Computed change in volume per atom, distance to the site's neighbours and substitution energy for point defects in crystals that contain silicon

We report here the change in volume per atom, distance to the site's neighbours and substitution energy of 15 point defects in crystals that contain silicon, each calculated with SevenNet-0 in SevenNet 0.13.0.

\begin{tabular}{lrrrrr}
\hline
crystal & crystal structure & defect & change in volume (\%) & mean distance to neighbours (Å) & substitution energy (eV) \\
\hline
Si4GeC3 & P-43m & N-doped, cell of 32 atoms & -4.5 & 1.93 & -3.73 \\
Si2Ge & Cm & B-doped, cell of 24 atoms & -3.0 & 2.15 & 0.84 \\
Si2Ge3Sn & P3m1 & Ga-doped, cell of 24 atoms & -2.2 & 2.45 & -0.39 \\
HfTaMoSi6 & P2 & W-doped, cell of 36 atoms & -0.5 & 2.68 & 0.07 \\
SiC & P3m1 & N-doped, cell of 40 atoms & -0.5 & 1.91 & -1.51 \\
Si2PbC3 & Imm2 & P-doped, cell of 30 atoms & -0.4 & 1.85 & 0.15 \\
BaSi2 & Pnma & As-doped, cell of 24 atoms & 0.1 & 2.53 & -0.74 \\
SiO2 & C2 & F-doped, cell of 24 atoms & 0.7 & 2.10 & 2.17 \\
Si7Ge & P3m1 & Sb-doped, cell of 32 atoms & 1.1 & 2.56 & 0.49 \\
Si3Ge3N8 & Cc & C-doped, cell of 28 atoms & 1.2 & 1.82 & 2.91 \\
Si3Ge2 & R-3m & Sb-doped, cell of 30 atoms & 1.5 & 2.62 & 0.46 \\
ZnSiN2 & Pna2\_1 & Ag-doped, cell of 32 atoms & 1.6 & 2.21 & 2.90 \\
SiGe2 & C2/m & Sn-doped, cell of 24 atoms & 1.9 & 2.58 & 0.37 \\
Si3N4 & I-43d & Ge-doped, cell of 28 atoms & 6.7 & 2.23 & 6.77 \\
Mg2SiO4 & spinel & In-doped, cell of 28 atoms & 6.7 & 2.05 & 5.69 \\
\hline
\end{tabular}

At 2.68 Å, the distance to the site's neighbours of W-doped HfTaMoSi6 is the largest in the table. That of C-doped Si3Ge3N8, 1.82 Å, is the smallest. For these crystals, knowing the change in volume per atom gives little indication of the distance to the site's neighbours. The 3 crystals that contain carbon have a mean distance to the site's neighbours of 1.90 Å, compared with 2.33 Å for the rest. All defects considered are neutral. Their energies are given for atoms exchanged with the pure elements.